On the transverse speed of sound and Poisson's ratio of crystals of space group P2/m

Calculations with PET-MAD-S 1.6 in UPET 0.3.1 were made for 9 crystals of space group P2/m, and the transverse speed of sound and Poisson's ratio obtained from them are listed below.

```
crystal     transverse speed of sound (km/s)  Poisson's ratio
ZrWMo2N4                               4.116           0.2491
W3Mo5                                  2.751           0.2858
Pb2SeS                                 1.792           0.2928
YGa2InN4                               3.373           0.3149
Ti2NbSi2Ge                             2.987           0.3228
Zr4Si3Ge                               2.452           0.3475
Ta5W3                                  1.776           0.3525
CaCuAuSn2                              1.627           0.3617
Cu3Au5Sn8                              1.542           0.3626
```

As a tendency, the transverse speed of sound decreased across the table as the Poisson's ratio increased. This did not hold for YGa2InN4 and W3Mo5. The Poisson's ratio of YGa2InN4 was higher (0.3149 against 0.2858), while its transverse speed of sound was higher (3.373 km/s against 2.751 km/s). Among the crystals of the table, ZrWMo2N4 had the highest transverse speed of sound, at 4.116 km/s, and Cu3Au5Sn8 the lowest, at 1.542 km/s.